For 13 crystals that contain palladium, the Fermi velocity and maximum atomic spin moment were calculated with PBE, using FLEUR MaX-R8.1, and the results are collected in the following table. The structures used here are those obtained from a previous relaxation with PBEsol.

```
crystal   structure  mean Fermi velocity (×10⁵ m/s)  max. spin moment of an atom (μB)
MnPd2Ge     Heusler                           5.700                               3.8
FePd      CsCl type                           2.899                               3.0
InFeAgPd      F-43m                           4.368                               3.0
FePd      NiAs type                           3.809                               2.9
Fe2PdPt        Pmmm                           4.496                               2.9
FeCo2Pd        P2/m                           3.085                               2.8
CoPd      NiAs type                           3.351                               2.0
Co3Pd         P-6m2                           3.014                               1.8
Ni2PdPt        C2/m                           2.619                               0.8
Ni2Pd        I4/mmm                           2.691                               0.8
Ni2Pd          Immm                           2.519                               0.7
Ni2AuPd       I-4m2                           2.283                               0.7
Ni3Pd         Fm-3m                           2.453                               0.6
```

MnPd2Ge stands at the upper end of the range, with a maximum atomic spin moment of 3.8 μB, and Ni3Pd at the lower end, with 0.6 μB. The Fermi velocity and the maximum atomic spin moment rise together in most cases, though not in every pair of crystals. One departure concerns CoPd and FePd (CsCl type). With a Fermi velocity of 3.351 ×10⁵ m/s, CoPd exceeds FePd (CsCl type) (2.899 ×10⁵ m/s), while its maximum atomic spin moment, at 2.0 μB, is smaller than that of FePd (CsCl type), at 3.0 μB. Of the crystals in the table, 5 contain nickel. Their mean maximum atomic spin moment is 0.7 μB, while that of the remaining crystals is 2.8 μB.